# Formation energy, volume per atom, band gap and density for crystals that contain caesium

Calculated formation energy, volume per atom, band gap and density of 9 crystals that contain caesium are given below. Method: PBEsol+D3(BJ). Program: GPAW.

| crystal | formation energy (eV/atom) | volume per atom (Å³) | band gap (eV) | density (g/cm³) |
|---|---|---|---|---|
| CsN2 (I4/mmm) | −0.31 | 23.807 | 0.0 | 3.7 |
| CsBa2PI2 (P-6m2) | −1.61 | 40.434 | 1.1 | 4.7 |
| CsBa2PBr2 (P-6m2) | −1.73 | 36.837 | 1.1 | 4.5 |
| CsBa2PCl2 (P-6m2) | −1.80 | 34.365 | 1.2 | 4.1 |
| CsICl2 (R-3m) | −1.45 | 31.651 | 2.0 | 4.3 |
| Cs2NaAlH6 (Fm-3m) | −0.35 | 14.415 | 2.3 | 3.7 |
| CsKNaAlH6 (F-43m) | −0.33 | 13.376 | 2.3 | 2.8 |
| Cs2BrCl (R-3m) | −2.10 | 41.433 | 4.7 | 3.8 |
| CsRbNa2Be2F8 (P3) | −3.01 | 16.550 | 6.3 | 3.1 |

Volume per atom and density tend to rise together: where volume per atom is larger, density is mostly higher. The tendency does not hold for Cs2BrCl and CsBa2PBr2. Although the volume per atom of Cs2BrCl (41.433 Å³) is larger than that of CsBa2PBr2 (36.837 Å³), its density (3.8 g/cm³) is lower than that of CsBa2PBr2 (4.5 g/cm³). The relation used: density = 1.6605 × (mean atomic mass in u) / (volume per atom in Å³), in g/cm³. Mean volume per atom: 14.780 Å³ for the 3 crystals that contain sodium, 34.755 Å³ for the rest. With only one element changing down its group, the volume per atom grows at each step (CsBa2PCl2 34.365 Å³, CsBa2PBr2 36.837 Å³, CsBa2PI2 40.434 Å³). Volume per atom: maximum 41.433 Å³ (Cs2BrCl), minimum 13.376 Å³ (CsKNaAlH6).